This exercise uses calculated data for 7 crystals of two elements. The table gives volume per atom and density, obtained with PBEsol+D3 in GPAW. The calculations do not produce the mean atomic mass. That value is fixed by the composition of each crystal.

```json
[
  {"crystal": "MgO2", "structure": "R-3m", "volume per atom (Å³)": 9.93, "density (g/cm³)": 3.14, "mean atomic mass (u)": 19},
  {"crystal": "TiAl3", "structure": "Pmm2", "volume per atom (Å³)": 15.47, "density (g/cm³)": 3.46, "mean atomic mass (u)": 32},
  {"crystal": "Nb3Sn", "structure": "Pm-3n", "volume per atom (Å³)": 17.55, "density (g/cm³)": 9.40, "mean atomic mass (u)": 99},
  {"crystal": "AlRh", "structure": "CsCl type", "volume per atom (Å³)": 12.91, "density (g/cm³)": 8.35, "mean atomic mass (u)": 65},
  {"crystal": "Ti2Co", "structure": "cubic Laves", "volume per atom (Å³)": 13.52, "density (g/cm³)": 6.33, "mean atomic mass (u)": 52},
  {"crystal": "IrSn2", "structure": "fluorite", "volume per atom (Å³)": 20.69, "density (g/cm³)": 11.49, "mean atomic mass (u)": 143},
  {"crystal": "TiRh3", "structure": "Cu3Au type", "volume per atom (Å³)": 13.45, "density (g/cm³)": 11.01, "mean atomic mass (u)": 89}
]
```

A tendency appears when we sort by the volume per atom. As the volume per atom becomes larger, the mean atomic mass mostly becomes higher. An example against the trend is TiAl3 compared with AlRh. With 15.47 Å³ against 12.91 Å³, TiAl3 has the larger volume per atom. Its mean atomic mass, however, is lower: 32 u against 65 u. Look at the column for the volume per atom. Its largest entry, 20.69 Å³, is that of IrSn2. Its smallest entry, 9.93 Å³, is that of MgO2.